Band gap on the k-point mesh, net spin moment per atom and volume per atom across a set of crystals that contain potassium

In the following table, 13 crystals that contain potassium are compared by their band gap on the k-point mesh, net spin moment per atom and volume per atom. These values come from calculations with PBE+U in VASP. Zero stands for any gap under 0.1 eV. Unlike the other columns, the mean atomic mass was not calculated in the runs but simply worked out from the formula.

<table>
<tr><th>crystal</th><th>gap on the k-point mesh (eV)</th><th>net moment per atom (μB)</th><th>volume per atom (Å³)</th><th>mean atomic mass (u)</th></tr>
<tr><td>Rb2KMnO3 (C2/m)</td><td>1.01</td><td>0.000</td><td>20.4</td><td>45</td></tr>
<tr><td>Cs2KCrF7 (P4/mbm)</td><td>0.82</td><td>0.182</td><td>20.4</td><td>45</td></tr>
<tr><td>Cs2KNiF6 (Fm-3m)</td><td>2.61</td><td>0.300</td><td>18.9</td><td>48</td></tr>
<tr><td>K3Fe2O4 (Fdd2)</td><td>1.95</td><td>0.000</td><td>16.8</td><td>33</td></tr>
<tr><td>K3V2F9 (P-62c)</td><td>2.20</td><td>0.286</td><td>16.4</td><td>28</td></tr>
<tr><td>Cs2KCo3F9 (P6_3/mmc)</td><td>3.03</td><td>0.600</td><td>15.9</td><td>44</td></tr>
<tr><td>KNaMn2O3 (P2_12_12_1)</td><td>1.27</td><td>0.000</td><td>15.4</td><td>31</td></tr>
<tr><td>K2NiF5 (C2/m)</td><td>2.42</td><td>0.000</td><td>15.3</td><td>29</td></tr>
<tr><td>K2NaFe2F7 (Ccce)</td><td>3.06</td><td>0.000</td><td>15.3</td><td>29</td></tr>
<tr><td>KTiCr2F11 (C2/m)</td><td>2.46</td><td>0.400</td><td>14.8</td><td>27</td></tr>
<tr><td>K2MgCrF7 (Imma)</td><td>4.03</td><td>0.273</td><td>14.8</td><td>26</td></tr>
<tr><td>KVW2O9 (Cmmm)</td><td>0.50</td><td>0.000</td><td>14.0</td><td>46</td></tr>
<tr><td>KV3Cr4O12 (R-3)</td><td>0.00</td><td>0.800</td><td>10.6</td><td>30</td></tr>
</table>

For this set of crystals, the net spin moment per atom does not follow the volume per atom in any obvious way. The 4 crystals that contain chromium have a mean net spin moment per atom of 0.414 μB, while the others have a mean net spin moment per atom of 0.132 μB.

These results do not show whether each crystal can be produced in practice, and some of the structures exist only on paper.